### Crystals of space group R3m and their computed isotopically pure lattice thermal conductivity at 300 K, minimum optical phonon frequency, density and Poisson's ratio

We calculated isotopically pure lattice thermal conductivity at 300 K, minimum optical phonon frequency, density and Poisson's ratio for 6 crystals of space group R3m. The method was PET-OMat-S+D3(BJ), and the program was UPET 0.3.1.

| crystal | lattice thermal conductivity at 300 K, single isotopes (W/(m K)) | min. optical phonon at Γ (cm⁻¹) | density (g/cm³) | Poisson's ratio |
|---|---|---|---|---|
| In7Sb3As4 | 5.33 | 18 | 5.57 | 0.3194 |
| Ga4In3As7 | 11.68 | 25 | 5.37 | 0.2896 |
| Ga7Sb3As4 | 13.40 | 28 | 5.38 | 0.2619 |
| Zn2HgS3 | 2.40 | 35 | 5.52 | 0.3302 |
| YScIn2N4 | 7.24 | 88 | 6.83 | 0.2512 |
| MoTeSe | 20.96 | 139 | 7.72 | 0.2164 |

Of all entries, MoTeSe has the highest density (7.72 g/cm³). Ga4In3As7 has the lowest (5.37 g/cm³). The minimum optical phonon frequency and the density tend to rise together. One exception involves Ga7Sb3As4 and In7Sb3As4. Of the two, Ga7Sb3As4 has the higher minimum optical phonon frequency, 28 cm⁻¹ to 18 cm⁻¹. Its density, at 5.38 g/cm³, is lower than the 5.57 g/cm³ of In7Sb3As4. The 3 crystals that contain arsenic have a mean density of 5.44 g/cm³. The others average 6.69 g/cm³.